Listed below are work function and mean nearest-neighbour distance of 11 films with (0001) faces. All values were calculated with PBEsol using GPAW 26.7.0.

```
crystal        crystal structure                     film  work function (eV)  mean nearest-neighbour distance (Å)
NbMo3(0001)                 R-3m                    5.5 Å                 3.9                               2.5354
BaSnPb2(0001)                  –   8 Å, Pb at the surface                 3.6                               3.2559
ReW2Mo4(0001)                  –  13 Å, Re at the surface                 4.5                               2.6038
Zr(0001)                  P6/mmm                   14.5 Å                 3.5                               2.9463
Mo6SiSn(0001)                  –   9 Å, Si at the surface                 4.8                               2.6436
Ti11Nb2(0001)                  –  12 Å, Nb at the surface                 3.4                               2.6204
VSi2(0001)                P6_222                   12.6 Å                 4.2                               2.4725
Ag(0001)                     hcp                    9.5 Å                 4.6                               2.8488
MgAl2(0001)                    –   7 Å, Al at the surface                 4.1                               2.9604
VWSi4(0001)                    –    9 Å, V at the surface                 4.2                               2.4878
Te(0001)                  P3_121                    9.9 Å                 4.4                               2.7967
```

- BaSnPb2(0001) has the largest mean nearest-neighbour distance in the table, 3.2559 Å. The smallest belongs to VSi2(0001), with 2.4725 Å.
- No clear link between mean nearest-neighbour distance and work function appears here.
- Mo6SiSn(0001) and Ti11Nb2(0001) match in mean nearest-neighbour distance (2.6436 Å against 2.6204 Å) but not in work function (4.8 eV against 3.4 eV).